The table below lists the mean nearest-neighbour distance and density of 19 crystals of two elements, which I calculated with MACE-MPA-0 in MACE. The column with the mean atomic mass comes from the formula alone.

```
crystal,structure,mean atomic mass (u),mean nearest-neighbour distance (Å),density (g/cm³)
TaCo,CsCl type,119.9,2.6504,13.896
Ir3W,Cu3Au type,190.1,2.7478,21.519
CuI,wurtzite,95.2,2.6345,5.611
GdNi5,P6/mmm,75.1,2.4993,9.061
Mo4N3,I4/mmm,60.8,2.1439,9.007
MgZn,Pmma,44.8,2.8444,4.167
LiMg7,P-6m2,22.1,3.1406,1.638
Li2Ta,Cmmm,64.9,2.6682,6.285
Ge3Sn,Cmmm,84.1,2.7130,6.323
VNi2,Immm,56.1,2.5278,8.055
NbAs2,Pa-3,80.9,2.5727,6.164
Co2Cu,P2/m,60.5,2.4758,8.919
ErBi,rock salt,188.1,3.1471,10.022
Ta2B,I4/mcm,124.2,2.4749,15.030
Al6O,R-3m,25.4,2.1248,1.948
CoAg3,P-6m2,95.6,2.7817,9.686
Cu2S,P4_32_12,53.1,2.3015,5.887
BaB6,Pm-3m,28.9,1.9353,4.371
SrCl2,rutile,52.8,2.9266,2.523
```

I find the highest density for Ir3W, 21.519 g/cm³, and the lowest density for LiMg7, 1.638 g/cm³. I see a tendency for the density to follow the mean atomic mass: where the mean atomic mass is higher, the density is mostly higher too.

Not every crystal fits. Compared with Co2Cu, CuI has a higher mean atomic mass (95.2 u versus 60.5 u) but a lower density (5.611 g/cm³ versus 8.919 g/cm³). The volume per atom of CuI is 28.18 Å³, while that of Co2Cu is 11.26 Å³. This is why CuI is less dense than Co2Cu despite its heavier atoms. The same happens with Ge3Sn and Mo4N3. Although Ge3Sn has the higher mean atomic mass (84.1 u versus 60.8 u), its density is lower: 6.323 g/cm³ against 9.007 g/cm³ for Mo4N3. The lower density of Ge3Sn comes from the space its atoms occupy. Its volume per atom is 22.10 Å³, compared with 11.22 Å³ for Mo4N3, and that outweighs the heavier atoms. Crystals that contain tantalum (3 of them) average 11.737 g/cm³ in density, while the remaining ones average 7.181 g/cm³.